Here we look at 17 crystals that contain sodium. Their formation energy, minimum direct gap and effective electron mass were calculated in GPAW 26.7.0 with PBE, and the table below shows the results.

```
crystal      structure  formation energy (eV/atom)  minimum direct gap (eV)  electron mass (mₑ)
NaBiTeSe           R3m                      −0.634                    1.329                0.15
Na2ZnS2           Ibam                      −0.997                    2.365                0.25
NaLaSeO            R3m                      −2.111                    2.082                0.43
Na2Li2SeS          R3m                      −1.125                    2.636                0.30
Na2TaNbO6        Fm-3m                      −2.559                    1.922                0.41
NaHO              Cmcm                      −1.314                    2.867                0.50
Na4I3Cl          Pm-3m                      −1.466                    3.809                0.31
Na2SbH2I            Pm                      −0.403                    1.002                0.11
NaLiS2        P6_3/mmc                      −0.895                    0.886                0.39
NaLiCl2         P4/mmm                      −1.816                    5.432                0.43
Na3SrYSe4        P-43m                      −1.270                    2.566                0.35
NaAgH2S2          Pccm                      −0.380                    1.965                0.32
NaAu3S2           C2/m                      −0.239                    1.128                0.37
Na3PH6O7            R3                      −1.547                    4.758                0.48
Na2Bi2Te3Se       Imm2                      −0.530                    0.471                0.09
NaLiBr2         P4/mmm                      −1.419                    3.257                0.31
CsNaGeAs2         Ima2                      −0.332                    0.868                0.19
```

Crystals with a higher formation energy tend to have a smaller minimum direct gap. You can see an exception in NaHO and Na2TaNbO6: NaHO has the higher formation energy of the two, −1.314 eV/atom compared with −2.559 eV/atom, and still its minimum direct gap (2.867 eV) is larger than that of Na2TaNbO6 (1.922 eV). Of all the crystals here, NaLiCl2 has the largest minimum direct gap (5.432 eV), while Na2Bi2Te3Se has the smallest (0.471 eV).